For 10 crystals that contain bismuth, the table gives the densities of states near the Fermi level. These are calculated values, obtained with r2SCAN in GPAW 26.7.0. The crystal structures were relaxed beforehand with PBEsol, a different method from the one used for the values here. Keep in mind that the mean atomic mass is simply worked out from the formula and is not an output of the calculations.

\begin{tabular}{lrr}
\hline
crystal & DOS within 0.2 eV of the Fermi level (states/eV per atom) & mean atomic mass (u) \\
\hline
Re3Bi2S3 (P-62m) & 0.787 & 134.10 \\
CoBiS3 (P4mm) & 0.761 & 72.82 \\
LiCuBi2S6 (R3) & 0.635 & 68.08 \\
In3Bi (Fm-3m) & 0.549 & 138.36 \\
PtBi (CsCl type) & 0.382 & 202.03 \\
PdBi2 (C2/m) & 0.347 & 174.79 \\
Ni3Si5Bi (P3m1) & 0.225 & 58.39 \\
YBi (rock salt) & 0.118 & 148.94 \\
LaBi (rock salt) & 0.093 & 173.94 \\
Ga3BiSbP (P3m1) & 0.078 & 95.15 \\
\hline
\end{tabular}

At 0.787 states/eV per atom, Re3Bi2S3 tops the table in density of states near the Fermi level, while Ga3BiSbP sits at the bottom with 0.078 states/eV per atom. Within this table, the mean atomic mass and the density of states near the Fermi level look unrelated. Among these crystals, 3 contain sulfur. Their mean density of states near the Fermi level is 0.728 states/eV per atom, while the rest have a mean density of states near the Fermi level of 0.256 states/eV per atom.